Below are 6 crystals of three elements. Their density, refractive index, birefringence and mean nearest-neighbour distance come from calculations with LDA in Quantum ESPRESSO.

```
crystal                    density (g/cm³)  long-wavelength refractive index  birefringence, extraordinary less ordinary index  mean nearest-neighbour distance (Å)
K3NaS2 (Fd-3m)                        2.03                             1.938                                            0.0000                               3.0321
CsTaO3 (cubic perovskite)             8.96                             2.524                                            0.0000                               2.1993
GaAlN2 (P-4m2)                        4.85                             2.254                                           -0.0047                               1.8944
KNaH2 (P4/mmm)                        1.56                             1.801                                           -0.0139                               2.5724
YClO (P4/nmm)                         4.91                             2.123                                           -0.0565                               2.4571
KNbO3 (P4mm)                          4.83                             2.434                                           -0.1411                               2.0902
```

The highest density belongs to CsTaO3, with 8.96 g/cm³. The lowest density belongs to KNaH2, with 1.56 g/cm³. In most cases, a higher refractive index goes with a higher density. There may be exceptions. KNbO3 does not fit the trend when compared with YClO. It has the higher refractive index of the two (2.434 and 2.123). However, its density is lower (4.83 g/cm³ and 4.91 g/cm³). We split the table into two groups. The 3 crystals that contain potassium have a mean density of 2.81 g/cm³. The others average 6.24 g/cm³.

The volumes here come from LDA, which usually gives slightly smaller volumes than measured. The densities are then slightly too high.